Here we have 14 films with (010) faces, and for each one the table lists the net spin moment per atom, mean nearest-neighbour distance and density of states near the Fermi level, which we calculated with PBE in the unnamed code.

| crystal | crystal structure | film | net moment per atom (μB) | mean nearest-neighbour distance (Å) | DOS within 0.2 eV of the Fermi level (states/eV per atom) |
|---|---|---|---|---|---|
| CaEuSb4(010) | – | 9 Å, Eu at the surface | 1.1 | 3.02 | 0.688 |
| GdScSi2(010) | Amm2 | 12.5 Å | 1.9 | 2.65 | 0.834 |
| Al6CoIr5(010) | Cmmm | 6.4 Å | 0.1 | 2.55 | 0.517 |
| Fe3CoNiPt(010) | Amm2 | 5.6 Å | 1.9 | 2.50 | 1.111 |
| FeNi(010) | Cmmm | 16.1 Å | 1.7 | 2.49 | 0.811 |
| ZrVW2Si4(010) | – | 10 Å, V at the surface | 0.2 | 2.48 | 0.939 |
| Fe3CoNiPd(010) | Amm2 | 7.4 Å | 1.9 | 2.48 | 1.064 |
| MnCuAs(010) | Pnma | 7.4 Å | 1.2 | 2.43 | 0.618 |
| Fe5Co(010) | Cmmm | 4.0 Å | 2.5 | 2.41 | 1.053 |
| Zr2Ti2VN5(010) | Immm | 8.8 Å | 0.2 | 2.11 | 0.526 |
| VFeB2(010) | Amm2 | 9.0 Å | 0.4 | 1.95 | 0.644 |
| Mn2WB4(010) | Immm | 7.7 Å | 0.6 | 1.95 | 0.477 |
| TiRuO4(010) | Cmmm | 10.0 Å | 0.2 | 1.92 | 0.479 |
| Li2CrO3(010) | Cc | 12.7 Å | 0.3 | 1.86 | 0.357 |

For net spin moment per atom, the two ends are Fe5Co(010) at 2.5 μB and Al6CoIr5(010) at 0.1 μB. So density of states near the Fermi level and net spin moment per atom tend to rise together, and a higher density of states near the Fermi level generally means a larger net spin moment per atom.

Not every crystal fits, though. ZrVW2Si4(010) has a density of states near the Fermi level of 0.939 states/eV per atom against 0.618 states/eV per atom for MnCuAs(010), but its net spin moment per atom, at 0.2 μB, is smaller than the 1.2 μB of MnCuAs(010). Averaged over the 3 crystals that contain nickel, the net spin moment per atom is 1.8 μB, while the others come to 0.8 μB.